Calculated electron affinity and band gap for films that contain antimony

What follows is a table of 11 films that contain antimony, each given with its electron affinity and band gap. None of these figures was measured: they come from calculations with PBEsol, carried out in GPAW.

```
crystal	crystal structure	film	electron affinity (eV)	band gap (eV)
Mg5Si5Sb2As8(11-20)	–	10 Å, Sb at the surface	4.335	0.31
Ga5SbAs4(010)	Cm	8.1 Å	4.043	0.85
GaAlSb2(100)	P-4m2	15.2 Å	4.228	0.46
AlInSbAs(11-20)	P3m1	10.8 Å	4.097	0.90
ZnSiSb2(11-20)	R3m	4.3 Å	4.253	0.71
Ga3SbAs2(010)	Imm2	18.6 Å	4.047	0.52
MnSbS2Br(010)	C2/m	3.8 Å	4.318	1.03
AlGaSbAs(11-20)	P3m1	8.3 Å	4.057	1.01
CaSb2O6(11-20)	P-31m	7.9 Å	5.453	1.72
In2SbAs(11-20)	P3m1	6.7 Å	4.337	0.68
Na3Sb(0001)	P6_3/mmc	9.5 Å	2.249	0.61
```

Of all the entries, CaSb2O6(11-20) shows the largest electron affinity and Na3Sb(0001) the smallest: 5.453 eV against 2.249 eV. Knowing the band gap of one of these crystals says little about its electron affinity.